## Density, c-axis phonon-limited hole mobility at 300 K and volume per atom across a set of crystals that contain tellurium

We calculated the density, c-axis phonon-limited hole mobility at 300 K and volume per atom of 14 crystals that contain tellurium with r2SCAN, using VASP. The results are shown in the table below. Mobilities combine HSE06 bands (VASP) with GGA electron–phonon couplings (Quantum ESPRESSO).

| crystal | density (g/cm³) | c-axis phonon-limited hole mobility at 300 K (cm²/(V s)) | volume per atom (Å³) |
|---|---|---|---|
| MgCdTe2 (P-4m2) | 4.72 | 47 | 34.5 |
| MgZnTe2 (R3m) | 4.61 | 43 | 31.1 |
| Cd2TeSe (P-4m2) | 5.60 | 58 | 32.0 |
| Ca2TeSe (R-3m) | 4.06 | 35 | 29.3 |
| Mg2TeSe (P-4m2) | 3.56 | 22 | 29.8 |
| MgTe (NiAs type) | 4.80 | 99 | 26.3 |
| Sr2TeS (R-3m) | 4.29 | 20 | 32.4 |
| Zn2TeSe (P3m1) | 5.47 | 43 | 25.6 |
| Mg2TeSe (R-3m) | 4.55 | 7 | 23.3 |
| ZrTeO (P4/nmm) | 6.29 | 53 | 20.7 |
| B2TeC (I-42d) | 5.80 | 584 | 11.5 |
| Ca2TeS (R-3m) | 3.60 | 30 | 27.6 |
| SrMgTe2 (R-3m) | 4.81 | 90 | 31.7 |
| Be2TeSe (P-4m2) | 4.68 | 387 | 19.9 |

The crystal with the highest c-axis phonon-limited hole mobility at 300 K is B2TeC (584 cm²/(V s)), and the one with the lowest c-axis phonon-limited hole mobility at 300 K is Mg2TeSe (R-3m) (7 cm²/(V s)). In this table, a higher c-axis phonon-limited hole mobility at 300 K mostly comes with a higher density. We should read this as a tendency, since not every pair of crystals follows it. We can see an exception when we compare Be2TeSe with Zn2TeSe. Be2TeSe has the higher c-axis phonon-limited hole mobility at 300 K (387 cm²/(V s) against 43 cm²/(V s)), and yet its density of 4.68 g/cm³ is lower than the 5.47 g/cm³ of Zn2TeSe.